## Computed mean nearest-neighbour distance, lattice parameter c and elastic constant C12 across crystals of space group I4_1/a

The following values of mean nearest-neighbour distance, lattice parameter c and elastic constant C12 were calculated for 15 crystals of space group I4_1/a with PBEsol, using VASP 6.6.1.

| crystal | mean nearest-neighbour distance (Å) | c (Å) | C12 (GPa) |
|---|---|---|---|
| CaMoSe4 | 2.44 | 15.7222 | 31.9 |
| RbTcO4 | 1.91 | 13.0944 | 16.4 |
| BaWO4 | 1.95 | 12.5263 | 59.5 |
| Li4PH | 1.97 | 12.0647 | 23.6 |
| MoPbO4 | 1.92 | 11.9611 | 70.0 |
| NaIO4 | 1.91 | 11.7248 | 19.4 |
| BiPO4 | 1.70 | 11.6541 | 149.3 |
| BiAsO4 | 1.84 | 11.6460 | 136.2 |
| CaSeO4 | 1.79 | 11.5888 | 68.9 |
| SbAsO4 | 1.83 | 11.4074 | 165.4 |
| CaMoO4 | 1.89 | 11.3062 | 65.4 |
| CaWO4 | 1.90 | 11.2531 | 70.7 |
| SnSiO4 | 1.74 | 10.6960 | 184.0 |
| HfGeO4 | 1.84 | 10.4353 | 179.1 |
| HfSiO4 | 1.74 | 10.3647 | 198.8 |

The elastic constant C12 ranges from 16.4 GPa for RbTcO4 to 198.8 GPa for HfSiO4. The elastic constant C12 is mostly lower where the lattice parameter c is larger, though not in every case.

The tendency does not hold for BiPO4 and CaMoO4. Although BiPO4 has the larger lattice parameter c, 11.6541 Å compared with 11.3062 Å, its elastic constant C12 of 149.3 GPa is higher than the 65.4 GPa of CaMoO4. SbAsO4 and CaWO4 have nearly the same lattice parameter c (11.4074 Å and 11.2531 Å), but their elastic constant C12 differs clearly: 165.4 GPa against 70.7 GPa.